Calculations with r2SCAN+rVV10 in VASP provide the minimum direct gap, ionisation energy and electron affinity of the 19 single layers compiled below. The crystal structures had been relaxed beforehand with r2SCAN+D3(BJ).

\begin{tabular}{lrrr}
\hline
crystal & minimum direct gap (eV) & ionisation energy (eV) & electron affinity (eV) \\
\hline
SnF4 & 5.2 & 11.207 & 6.134 \\
ZrSn3S8 & 1.6 & 6.961 & 5.842 \\
Zr2HfSnS8 & 1.6 & 6.867 & 5.577 \\
Zr2HfTiSe8 & 0.4 & 5.792 & 5.364 \\
Zr3Se2S4 & 1.8 & 6.478 & 5.225 \\
HfSe2 & 1.8 & 5.912 & 4.932 \\
ZrSe3 & 1.0 & 5.640 & 4.784 \\
CdMoTeO6 & 3.7 & 8.313 & 4.758 \\
Pt2SnS6 & 2.1 & 6.431 & 4.720 \\
HgPbTe2 & 0.7 & 5.441 & 4.713 \\
BiSb3Te2Se4 & 1.2 & 5.773 & 4.657 \\
In2SeS & 2.2 & 6.423 & 4.269 \\
La2GeBr2 & 0.7 & 4.900 & 4.254 \\
WMoS4 & 1.9 & 6.055 & 4.201 \\
SrBiS2F & 1.1 & 5.302 & 4.192 \\
As & 1.0 & 4.893 & 3.878 \\
Ga5InTe6 & 2.0 & 5.534 & 3.736 \\
SbPO4 & 5.1 & 6.985 & 1.986 \\
AlHO2 & 5.0 & 5.940 & 0.941 \\
\hline
\end{tabular}

- For the majority of entries, a larger minimum direct gap is accompanied by a higher ionisation energy.
- The tendency does not hold for AlHO2 relative to ZrSn3S8: with 5.0 eV against 1.6 eV, AlHO2 has the larger minimum direct gap, but its ionisation energy of 5.940 eV is lower than that of ZrSn3S8, 6.961 eV.
- A similar departure occurs for SrBiS2F and Zr2HfTiSe8. Although SrBiS2F has the larger minimum direct gap (1.1 eV, compared with 0.4 eV for Zr2HfTiSe8), the ionisation energy of SrBiS2F is lower, at 5.302 eV against 5.792 eV.
- The mean minimum direct gap is 4.6 eV among the 3 crystals that contain oxygen and 1.6 eV among the remainder.